**Computed values for crystals of three elements: mean nearest-neighbour distance and density**

I calculated the mean nearest-neighbour distance and density of 8 crystals of three elements with PBE, using VASP 6.6.1, and put the results in the table below. The average atomic mass is fixed by the formula, so it doesn't depend on the calculations.

| crystal | structure | mean atomic mass (u) | mean nearest-neighbour distance (Å) | density (g/cm³) |
|---|---|---|---|---|
| HfTaSi | Amm2 | 129.17 | 2.773 | 12.205 |
| SnTeS | F-43m | 92.79 | 2.746 | 5.184 |
| LiMg3Ag4 | Im-3m | 63.92 | 2.861 | 5.890 |
| Al6SbAs5 | P3m1 | 54.86 | 2.496 | 3.703 |
| KAgO | half-Heusler | 54.32 | 2.658 | 4.681 |
| VTeO4 | P2_1/c | 40.42 | 1.866 | 5.139 |
| CaTi2O5 | Pmmn | 26.98 | 1.892 | 3.338 |
| ZnCuH3 | cubic perovskite | 26.39 | 1.909 | 5.002 |

Of all the entries, HfTaSi comes out with the highest density (12.205 g/cm³), while the lowest density belongs to CaTi2O5 (3.338 g/cm³). The mean atomic mass and the density follow each other fairly well: a higher mean atomic mass mostly means a higher density, with some exceptions. I'd point to Al6SbAs5 and VTeO4 as one exception. The mean atomic mass is 54.86 u for Al6SbAs5 and 40.42 u for VTeO4, while the density is 3.703 g/cm³ for Al6SbAs5 and 5.139 g/cm³ for VTeO4, so the density of Al6SbAs5 is lower despite its higher mean atomic mass. I would explain the lower density of Al6SbAs5 by the space its atoms need. The volume per atom is 24.60 Å³, compared with 13.06 Å³ in VTeO4, which outweighs the heavier atoms.